# Computed mean nearest-neighbour distance and density of states near the Fermi level of crystals that contain molybdenum

Calculated values (AM05, Quantum ESPRESSO) of the mean nearest-neighbour distance and density of states near the Fermi level are listed for 11 crystals that contain molybdenum.

| crystal | mean nearest-neighbour distance (Å) | DOS within 0.2 eV of the Fermi level (states/eV per atom) |
|---|---|---|
| NbRuMo2 (P4/mmm) | 2.71 | 1.02 |
| MoGe (P2_13) | 2.48 | 0.73 |
| MoSiC2 (P-4m2) | 1.93 | 0.66 |
| MoB2 (P6/mmm) | 1.96 | 0.48 |
| NbWMo2 (P4/mmm) | 2.74 | 0.47 |
| AlMo3 (Pm-3n) | 2.53 | 0.42 |
| TaMoAsC (P3m1) | 2.31 | 0.38 |
| MoN (P6_3/mmc) | 2.14 | 0.37 |
| BaMoO3 (cubic perovskite) | 2.17 | 0.36 |
| Nb3MoN4 (P-6m2) | 2.17 | 0.27 |
| TaMoCN (P3m1) | 2.18 | 0.26 |

The highest density of states near the Fermi level belongs to NbRuMo2, at 1.02 states/eV per atom. The lowest belongs to TaMoCN, at 0.26 states/eV per atom. No clear link between mean nearest-neighbour distance and density of states near the Fermi level is visible here. NbRuMo2 and NbWMo2: mean nearest-neighbour distance 2.71 Å and 2.74 Å, density of states near the Fermi level 1.02 states/eV per atom and 0.47 states/eV per atom. Almost equal in the one, clearly apart in the other. Mean density of states near the Fermi level: 0.30 states/eV per atom for the 3 crystals that contain nitrogen, 0.56 states/eV per atom for the rest.